Computed values for crystals that contain barium: density and band gap

This table gives 15 crystals that contain barium and their density and band gap. All values come from PW91 calculations run in Quantum ESPRESSO 7.5.

| crystal | density (g/cm³) | band gap (eV) |
|---|---|---|
| BaAu2 (P6/mmm) | 10.15 | 0.00 |
| BaAs2 (P6/mmm) | 5.47 | 0.00 |
| BaSb2 (P6/mmm) | 5.73 | 0.00 |
| BaC2 (P6/mmm) | 7.06 | 0.00 |
| BaSi2 (P6/mmm) | 4.20 | 0.00 |
| BaIn2Si2 (P4mm) | 4.34 | 0.00 |
| BaLiBi (P-6m2) | 5.77 | 0.40 |
| BaSnO3 (cubic perovskite) | 6.93 | 0.44 |
| BaLiAs (P-6m2) | 4.45 | 0.64 |
| BaLiP (P-6m2) | 3.82 | 0.74 |
| BaTiO3 (cubic perovskite) | 5.97 | 1.78 |
| Ba2CaWO6 (I4/m) | 6.56 | 2.94 |
| Ba2YNbO6 (Fm-3m) | 5.97 | 3.01 |
| Ba2LuNbO6 (Fm-3m) | 7.16 | 3.02 |
| BaZrO3 (cubic perovskite) | 6.08 | 3.18 |

Knowing the band gap of a crystal in this table says little about its density. The density ranges from 3.82 g/cm³ for BaLiP to 10.15 g/cm³ for BaAu2. The 3 crystals that contain lithium have a mean density of 4.68 g/cm³. The others have a mean of 6.30 g/cm³. With PW91, calculated band gaps usually fall below measured values. Volumes calculated with PW91 are usually slightly larger than measured, so the densities come out slightly too low.